The following table gathers calculated minimum direct gap and surface energy for 11 films with (110) faces that contain fluorine. The calculations were performed in GPAW at the PBEsol level.

\begin{tabular}{lrrrr}
\hline
crystal & crystal structure & film & minimum direct gap (eV) & surface energy (J/m²) \\
\hline
Na2HF(110) & P4/mmm & 7.0 Å & 3.9 & 0.24 \\
Cs2InAgF6(110) & Fm-3m & 6.4 Å & 2.5 & 0.29 \\
CsRbNiF6(110) & F-43m & 12.3 Å & 1.5 & 0.16 \\
LaVN2F2(110) & Imma & 10.7 Å & 1.5 & 0.60 \\
KF(110) & rock salt & 9.4 Å & 4.8 & 0.43 \\
NaTlGeF6(110) & F-43m & 11.7 Å & 5.2 & 0.23 \\
CsF(110) & rock salt & 4.3 Å & 4.5 & 0.20 \\
ZnF2(110) & rutile & 10.0 Å & 3.0 & 0.49 \\
ZrNF(110) & half-Heusler & 3.6 Å & 3.6 & 0.67 \\
Na4H3F(110) & P4/mmm & 9.5 Å & 3.5 & 0.24 \\
MgZnHF3(110) & Cmcm & 13.5 Å & 5.1 & 0.56 \\
\hline
\end{tabular}

One looks in vain here for a systematic link between the minimum direct gap and the surface energy.